Longitudinal speed of sound, maximum zone-centre phonon frequency without LO shift and Debye temperature in a set of crystals of four elements

The longitudinal speed of sound, maximum zone-centre phonon frequency without LO shift and Debye temperature shown below were not measured but calculated, with PBEsol in the unnamed plane-wave code, for 10 crystals of four elements.

| crystal | longitudinal speed of sound (km/s) | max. phonon at Γ, no LO shift (cm⁻¹) | elastic Debye temperature (K) |
|---|---|---|---|
| RbKNb2O6 (R3m) | 5.738 | 869.4 | 391 |
| ZrHfGe2O8 (C2/m) | 6.240 | 733.2 | 524 |
| TiTa2CN2 (P-6m2) | 6.843 | 684.1 | 594 |
| HfVWC3 (P3m1) | 6.913 | 667.1 | 612 |
| SrZnSn2O6 (R3) | 5.354 | 638.2 | 378 |
| Ba2FePbO6 (Fm-3m) | 5.484 | 555.3 | 424 |
| Ni2Ir2SiGe (P4mm) | 4.978 | 437.0 | 307 |
| GaIn5SbP5 (Pmm2) | 4.574 | 327.1 | 277 |
| ZnCdHg4S6 (Cm) | 3.579 | 299.3 | 189 |
| Zn3CdTe3Se (P3m1) | 3.653 | 198.7 | 207 |

The maximum zone-centre phonon frequency without LO shift and the longitudinal speed of sound generally go up together here: where the maximum zone-centre phonon frequency without LO shift is higher, the longitudinal speed of sound is usually higher too. We should not expect the rule to hold for every pair. For RbKNb2O6 and HfVWC3, the maximum zone-centre phonon frequency without LO shift values are 869.4 cm⁻¹ and 667.1 cm⁻¹, so RbKNb2O6 has the higher one, but the longitudinal speed of sound values are 5.738 km/s and 6.913 km/s, and the longitudinal speed of sound of RbKNb2O6 is lower.

It can also help to split the table into groups. The 4 crystals that contain oxygen have a mean maximum zone-centre phonon frequency without LO shift of 699.0 cm⁻¹, while the rest have a mean of 435.6 cm⁻¹. Of all the crystals listed, RbKNb2O6 has the highest maximum zone-centre phonon frequency without LO shift (869.4 cm⁻¹) and Zn3CdTe3Se the lowest (198.7 cm⁻¹).